# Calculated work function, mean nearest-neighbour distance and surface energy of films with (10-10) faces that contain titanium

The table lists work function, mean nearest-neighbour distance and surface energy for 19 films with (10-10) faces that contain titanium. All values were calculated with PBE in VASP.

```json
[
  {"crystal": "TiS(10-10)", "crystal structure": "NiAs type", "film": "5.6 Å", "work function (eV)": 3.894, "mean nearest-neighbour distance (Å)": 2.4252, "surface energy (J/m²)": 0.875},
  {"crystal": "TiCuSn(10-10)", "crystal structure": "P6_3mc", "film": "3.8 Å", "work function (eV)": 4.527, "mean nearest-neighbour distance (Å)": 2.7098, "surface energy (J/m²)": 1.364},
  {"crystal": "TiAl3Ni2(10-10)", "crystal structure": "P-3m1", "film": "4.8 Å", "work function (eV)": 4.409, "mean nearest-neighbour distance (Å)": 2.4351, "surface energy (J/m²)": 1.432},
  {"crystal": "HfTiN2(10-10)", "crystal structure": "P-3m1", "film": "5.3 Å", "work function (eV)": 3.930, "mean nearest-neighbour distance (Å)": 2.0992, "surface energy (J/m²)": 1.549},
  {"crystal": "TiPdGe(10-10)", "crystal structure": "P-62m", "film": "3.8 Å", "work function (eV)": 4.539, "mean nearest-neighbour distance (Å)": 2.5733, "surface energy (J/m²)": 1.592},
  {"crystal": "TiMoN2(10-10)", "crystal structure": "P-3m1", "film": "7.4 Å", "work function (eV)": 4.219, "mean nearest-neighbour distance (Å)": 2.0831, "surface energy (J/m²)": 1.964},
  {"crystal": "Ti(10-10)", "crystal structure": "hcp", "film": "10.2 Å", "work function (eV)": 3.857, "mean nearest-neighbour distance (Å)": 2.8392, "surface energy (J/m²)": 2.035},
  {"crystal": "TiAlC2(10-10)", "crystal structure": "R-3m", "film": "5.3 Å", "work function (eV)": 3.840, "mean nearest-neighbour distance (Å)": 1.9185, "surface energy (J/m²)": 2.108},
  {"crystal": "TiNb2CN2(10-10)", "crystal structure": "P-3m1", "film": "5.4 Å", "work function (eV)": 4.015, "mean nearest-neighbour distance (Å)": 1.9925, "surface energy (J/m²)": 2.294},
  {"crystal": "Zr2TiN3(10-10)", "crystal structure": "P-3m1", "film": "11.0 Å", "work function (eV)": 3.587, "mean nearest-neighbour distance (Å)": 2.1208, "surface energy (J/m²)": 2.464},
  {"crystal": "ZrTi2N3(10-10)", "crystal structure": "P-3m1", "film": "8.0 Å", "work function (eV)": 4.024, "mean nearest-neighbour distance (Å)": 2.0342, "surface energy (J/m²)": 2.501},
  {"crystal": "Ti2AlC(10-10)", "crystal structure": "P6_3/mmc", "film": "10.6 Å", "work function (eV)": 3.723, "mean nearest-neighbour distance (Å)": 2.2572, "surface energy (J/m²)": 2.587},
  {"crystal": "Hf2TiN3(10-10)", "crystal structure": "P-3m1", "film": "8.2 Å", "work function (eV)": 4.034, "mean nearest-neighbour distance (Å)": 2.0858, "surface energy (J/m²)": 2.603},
  {"crystal": "TiWC2(10-10)", "crystal structure": "R-3m", "film": "3.5 Å", "work function (eV)": 3.930, "mean nearest-neighbour distance (Å)": 2.0500, "surface energy (J/m²)": 2.639},
  {"crystal": "Hf2TiCN2(10-10)", "crystal structure": "P-3m1", "film": "8.3 Å", "work function (eV)": 3.675, "mean nearest-neighbour distance (Å)": 2.0794, "surface energy (J/m²)": 2.727},
  {"crystal": "TiNbC2(10-10)", "crystal structure": "R-3m", "film": "3.6 Å", "work function (eV)": 3.581, "mean nearest-neighbour distance (Å)": 2.0578, "surface energy (J/m²)": 2.783},
  {"crystal": "Ti3CN2(10-10)", "crystal structure": "P-3m1", "film": "5.2 Å", "work function (eV)": 3.819, "mean nearest-neighbour distance (Å)": 1.9355, "surface energy (J/m²)": 2.963},
  {"crystal": "Ti2CN(10-10)", "crystal structure": "R-3m", "film": "5.2 Å", "work function (eV)": 3.967, "mean nearest-neighbour distance (Å)": 1.9548, "surface energy (J/m²)": 3.465},
  {"crystal": "TiVC2(10-10)", "crystal structure": "R-3m", "film": "5.2 Å", "work function (eV)": 4.075, "mean nearest-neighbour distance (Å)": 1.9349, "surface energy (J/m²)": 3.646}
]
```

Where the surface energy is higher, the mean nearest-neighbour distance is usually smaller. The trend is not followed by Hf2TiCN2(10-10) and TiAlC2(10-10). The surface energy of Hf2TiCN2(10-10) is higher (2.727 J/m², against 2.108 J/m² for TiAlC2(10-10)), while the mean nearest-neighbour distance of Hf2TiCN2(10-10), at 2.0794 Å, is larger than the 1.9185 Å of TiAlC2(10-10). The mean surface energy is 2.801 J/m² for the 9 crystals that contain carbon and 1.838 J/m² for all others. Of all entries, TiVC2(10-10) has the highest surface energy (3.646 J/m²) and TiS(10-10) the lowest (0.875 J/m²).